# Crystals of two elements: Fermi velocity and density of states near the Fermi level

Here are 8 crystals of two elements. The columns show Fermi velocity and density of states near the Fermi level. These are calculated values. The method is LDA, and the program is Quantum ESPRESSO 7.5. The geometries were not relaxed in this step. They had been relaxed with PBE+D3(BJ) before.

| crystal | mean Fermi velocity (×10⁵ m/s) | DOS within 0.2 eV of the Fermi level (states/eV per atom) |
|---|---|---|
| AlSb (R-3m) | 11.002 | 0.4 |
| InSe (rock salt) | 8.665 | 0.5 |
| ScSe (rock salt) | 6.561 | 0.6 |
| InSe (zinc blende) | 4.829 | 0.6 |
| CuSe (P4/nmm) | 4.808 | 0.7 |
| ScSe (zinc blende) | 3.984 | 0.7 |
| ScSe (wurtzite) | 1.409 | 1.8 |
| AgF2 (fluorite) | 1.067 | 2.0 |

The top value of the Fermi velocity belongs to AlSb: 11.002 ×10⁵ m/s. The bottom value belongs to AgF2: 1.067 ×10⁵ m/s. The Fermi velocity and the density of states near the Fermi level tend to move in opposite directions. A higher Fermi velocity usually comes with a lower density of states near the Fermi level.